## Computed band gaps of selected crystals of three elements

For 10 crystals of three elements, the band gaps were calculated with the unnamed plane-wave code at the HSE06+D4 level. The results are given in the table. The crystal structures had been relaxed beforehand with PBE. The mean atomic mass is not a result of the calculations but follows directly from the chemical formula.

```
crystal	band gap (eV)	mean atomic mass (u)
ZnSiO3 (Ibam)	5.3	28
ZnSiO3 (R-3)	5.5	28
BeGa2O4 (P2_1/m)	4.4	30
MgZnO2 (P3m1)	3.1	30
Al3As2P (Imm2)	2.1	44
Cd2SiO4 (Pbam)	2.4	45
ZnCdO2 (P3m1)	1.5	52
MgZnSe2 (P3m1)	2.6	62
ZnHg4S5 (R3m)	0.6	103
SrAuAs (P6_3/mmc)	0.0	120
```

A higher mean atomic mass is, in most cases, accompanied by a smaller band gap. A departure from this tendency is seen for MgZnSe2 and Al3As2P. Although the mean atomic mass of MgZnSe2 (62 u) is higher than that of Al3As2P (44 u), its band gap is larger, at 2.6 eV against 2.1 eV. Averaged over the 6 crystals that contain oxygen, the band gap is 3.7 eV. For the remaining crystals, the average is 1.3 eV. The largest band gap in the table is found for ZnSiO3 (R-3) (5.5 eV), and the smallest for SrAuAs (0.0 eV).